I used VASP with r2SCAN+D4 to calculate the density and mean nearest-neighbour distance of 8 crystals of space group P-4m2, and the table lists the results. The mean atomic mass in the table is not a result of the calculations but follows from the chemical formula.

```
crystal  mean atomic mass (u)  density (g/cm³)  mean nearest-neighbour distance (Å)
MgHgTe2                120.02            5.833                               2.7964
ZnCdTe2                108.25            5.719                               2.6973
Ga2SbP                  73.05            5.057                               2.4767
AlInP2                  50.94            3.728                               2.4168
Ga2AsN                  57.09            5.814                               2.1320
MgCdTe2                 97.98            4.773                               2.7962
Zn2TeSe                 84.33            5.537                               2.5128
MgHgCl4                 61.12            3.785                               2.4381
```

Of the crystals in the table, MgHgTe2 has the largest mean nearest-neighbour distance (2.7964 Å) and Ga2AsN the smallest (2.1320 Å). The table shows a general trend of higher mean atomic masses in crystals with larger mean nearest-neighbour distances. AlInP2 does not fit this tendency: its mean nearest-neighbour distance is larger than that of Ga2AsN (2.4168 Å against 2.1320 Å), yet its mean atomic mass is lower (50.94 u against 57.09 u).